### Net spin moment per atom and longitudinal speed of sound of crystals that contain nickel: calculated values

This table contains 10 crystals that contain nickel. Their net spin moment per atom and longitudinal speed of sound were computed in VASP with PBE.

```
crystal       structure  net moment per atom (μB)  longitudinal speed of sound (km/s)
FeCoNi2          P4/mmm                       1.4                                6.11
NiF2           P4_2/mnm                       0.0                                5.95
FeCoNi2            Pmm2                       1.4                                5.87
NiMoSi     half-Heusler                       0.5                                5.84
GaNi3        Cu3Au type                       0.2                                5.63
CoNiCu             I4mm                       0.7                                5.60
Ni2PtTeO6            R3                       0.4                                5.19
NiPd            WC type                       0.6                                4.83
CoNiPt2            Pmmm                       0.8                                4.78
NiAg2Pd            Pmmm                       0.1                                4.15
```

For FeCoNi2 (P4/mmm) a longitudinal speed of sound of 6.11 km/s was obtained, the highest in the set, and for NiAg2Pd one of 4.15 km/s, the lowest. No clear relation between the net spin moment per atom and the longitudinal speed of sound is seen in this table.